Values of work function, maximum atomic spin moment and surface energy for films that contain cobalt

Listed here are the work function, maximum atomic spin moment and surface energy of 10 films that contain cobalt. Each value was computed with LDA in SIESTA.

```
crystal        crystal structure    film  work function (eV)  max. spin moment of an atom (μB)  surface energy (J/m²)
Fe4Co(001)                I4/mmm   7.0 Å               3.815                              2.94                  3.640
CoNi(11-20)              WC type   7.4 Å               4.515                              1.89                  3.494
CoCu(11-20)              WC type   6.1 Å               4.654                              1.74                  2.912
MnCoNi2(110)                Pmmm   7.9 Å               5.186                              3.15                  2.897
FeCoNi(100)                 C2/m  17.8 Å               5.099                              1.87                  2.826
CoNi2(0001)            CdI2 type  12.0 Å               4.986                              1.58                  2.821
CdCoIrSi(110)               P4mm   4.0 Å               4.819                              1.09                  2.244
CoNiPd2(110)                Pmmm   4.3 Å               5.414                              1.92                  2.236
CoNi2Pd3(100)               C2/m  19.2 Å               5.274                              1.91                  2.037
Co3Se4(001)                 C2/m  10.6 Å               5.219                              0.00                  1.448
```

Fe4Co(001) has the highest surface energy in the table, 3.640 J/m². Co3Se4(001) has the lowest surface energy, 1.448 J/m². Where the surface energy is higher, the work function is mostly smaller. Not every pair fits. For MnCoNi2(110) the surface energy is 2.897 J/m², for CdCoIrSi(110) it is 2.244 J/m², so MnCoNi2(110) has the higher surface energy. Its work function, 5.186 eV, is still larger than that of CdCoIrSi(110), 4.819 eV.